Computed defect formation energy and maximum shift of a host atom of point defects in crystals that contain cadmium

The table lists 9 point defects in crystals that contain cadmium with their defect formation energy and maximum shift of a host atom. All values were calculated with PBEsol in the unnamed plane-wave code.

```
crystal      crystal structure                                                               defect  defect formation energy (eV)  max. shift of a host atom (Å)
ZnCd3S4                  P-43m                                         Zn vacancy, cell of 31 atoms                         4.269                           0.06
TiCdNi                   P-62m           Ni vacancy (next to 3 Cd, 2 Ni and 6 Ti), cell of 26 atoms                         1.907                           0.18
KCd4P3                    R-3m  K vacancy, −3% biaxial strain in the (0001) plane, cell of 31 atoms                         1.906                           0.12
Mg2Cd2Te3Se               Pmmm                                         Se vacancy, cell of 31 atoms                         2.227                           0.27
Sc6InCd                  P-6m2                                     C interstitial, cell of 25 atoms                        −2.004                           0.06
Mg4CdTe4Se                R-3m                 Te vacancy (next to 3 Cd and 3 Mg), cell of 29 atoms                         2.069                           0.15
Zn3CdSn2O8                  Pm                                     O interstitial, cell of 29 atoms                         1.482                           0.68
RbCd4As3                  R-3m                    Cd-on-As antisite (8-fold site), cell of 32 atoms                         0.777                           0.07
BeCd3Se2S2                Cmm2                                     F interstitial, cell of 33 atoms                        −1.836                           2.03
```

The 3 crystals that contain selenium have a mean maximum shift of a host atom of 0.82 Å. The other crystals have a mean of 0.20 Å. In this table, the maximum shift of a host atom does not follow the defect formation energy in any clear way.